Listed below are the Poisson's ratio, volume per atom and bulk modulus of 10 crystals that contain copper, as calculated with PET-MAD-S 1.6 in UPET.

```
crystal,Poisson's ratio,volume per atom (Å³),bulk modulus (GPa)
InCuSe2 (P3m1),0.3495,24.538,55.16
CuScO2 (R-3m),0.3416,12.704,145.42
CuAgSn (R-3m),0.3728,19.251,78.96
Cu3Pt (Cu3Au type),0.3141,12.512,172.43
AlCuW2O8 (C2/c),0.3296,10.409,164.17
AlCuAgPd (F-43m),0.4018,14.267,132.11
CaZn2Cu3 (Cmmm),0.2980,15.554,82.28
Al3CuPt (P3m1),0.2344,15.385,125.16
BaCuTe2 (P4/nmm),0.3564,30.806,38.88
CuBr (zinc blende),0.4018,22.516,52.67
```

In most cases, the crystal with the larger volume per atom has the lower bulk modulus. This does not hold for InCuSe2 and CuBr. The volume per atom of InCuSe2 is larger (24.538 Å³ against 22.516 Å³), but its bulk modulus of 55.16 GPa is higher than the 52.67 GPa of CuBr. The bulk modulus is highest for Cu3Pt (172.43 GPa) and lowest for BaCuTe2 (38.88 GPa).